# Table of defect formation energy, maximum shift of a host atom and outward shift of the neighbours for silicon vacancies

This table gives defect formation energy, maximum shift of a host atom and outward shift of the neighbours for 14 silicon vacancies. Calculations done in UPET 0.3.1 at the PET-MAD-S 1.6 level.

```json
[
  {"crystal": "Si2GeC", "crystal structure": "P6_3mc", "defect": "Si vacancy (3-fold site), cell of 31 atoms", "defect formation energy (eV)": 0.182, "max. shift of a host atom (Å)": 1.976, "mean outward shift of neighbours (Å)": 0.07},
  {"crystal": "Si4Ge3Sn3", "crystal structure": "R3m", "defect": "Si vacancy (next to 3 Ge and 1 Sn), cell of 29 atoms", "defect formation energy (eV)": 2.163, "max. shift of a host atom (Å)": 0.838, "mean outward shift of neighbours (Å)": -0.29},
  {"crystal": "Si5C", "crystal structure": "I-4m2", "defect": "Si vacancy (site 1 of 3), cell of 29 atoms", "defect formation energy (eV)": 1.147, "max. shift of a host atom (Å)": 0.505, "mean outward shift of neighbours (Å)": -0.33},
  {"crystal": "Si3C", "crystal structure": "P-4m2", "defect": "Si vacancy (next to 2 C), cell of 31 atoms", "defect formation energy (eV)": 0.701, "max. shift of a host atom (Å)": 0.475, "mean outward shift of neighbours (Å)": 0.30},
  {"crystal": "TaSiC2", "crystal structure": "P3m1", "defect": "Si vacancy (site 1 of 3), cell of 35 atoms", "defect formation energy (eV)": 3.750, "max. shift of a host atom (Å)": 0.440, "mean outward shift of neighbours (Å)": 0.38},
  {"crystal": "Si2Ge3Sn", "crystal structure": "P3m1", "defect": "Si vacancy (site 2 of 2), cell of 23 atoms", "defect formation energy (eV)": 2.621, "max. shift of a host atom (Å)": 0.370, "mean outward shift of neighbours (Å)": -0.24},
  {"crystal": "Si3Ge4Sn", "crystal structure": "P3m1", "defect": "Si vacancy (site 1 of 3), cell of 31 atoms", "defect formation energy (eV)": 3.351, "max. shift of a host atom (Å)": 0.352, "mean outward shift of neighbours (Å)": -0.01},
  {"crystal": "Si4Ge3Sn", "crystal structure": "Pmm2", "defect": "Si vacancy (site 3 of 4), cell of 31 atoms", "defect formation energy (eV)": 3.200, "max. shift of a host atom (Å)": 0.346, "mean outward shift of neighbours (Å)": -0.22},
  {"crystal": "SiGe", "crystal structure": "wurtzite", "defect": "Si vacancy, cell of 35 atoms", "defect formation energy (eV)": 3.064, "max. shift of a host atom (Å)": 0.269, "mean outward shift of neighbours (Å)": -0.25},
  {"crystal": "Sr5Si3", "crystal structure": "I4/mcm", "defect": "Si vacancy (8-fold site), cell of 31 atoms", "defect formation energy (eV)": 1.712, "max. shift of a host atom (Å)": 0.268, "mean outward shift of neighbours (Å)": 0.12},
  {"crystal": "Hf2PtIrSi2", "crystal structure": "Pmc2_1", "defect": "Si vacancy (site 2 of 2), cell of 23 atoms", "defect formation energy (eV)": 2.589, "max. shift of a host atom (Å)": 0.173, "mean outward shift of neighbours (Å)": -0.08},
  {"crystal": "CoNiSi2As2", "crystal structure": "R3m", "defect": "Si vacancy (next to 6 As, 3 Co and 1 Ni), cell of 23 atoms", "defect formation energy (eV)": -0.828, "max. shift of a host atom (Å)": 0.139, "mean outward shift of neighbours (Å)": 0.00},
  {"crystal": "TiWSi4", "crystal structure": "F222", "defect": "Si vacancy (next to 5 Si, 3 Ti and 2 W), cell of 35 atoms", "defect formation energy (eV)": 1.295, "max. shift of a host atom (Å)": 0.131, "mean outward shift of neighbours (Å)": -0.03},
  {"crystal": "HfTiSi4", "crystal structure": "Amm2", "defect": "Si vacancy (next to 2 Hf, 6 Si and 2 Ti), −2.4% biaxial strain in the (010) plane, cell of 29 atoms", "defect formation energy (eV)": 1.421, "max. shift of a host atom (Å)": 0.096, "mean outward shift of neighbours (Å)": -0.02}
]
```

Largest value of outward shift of the neighbours is for the Si vacancy in TaSiC2 (0.38 Å). Smallest is for the Si vacancy in Si5C (-0.33 Å). Defect formation energy and outward shift of the neighbours do not follow each other here in any clear way.

Only neutral defects are considered. Atoms are exchanged with the pure elements.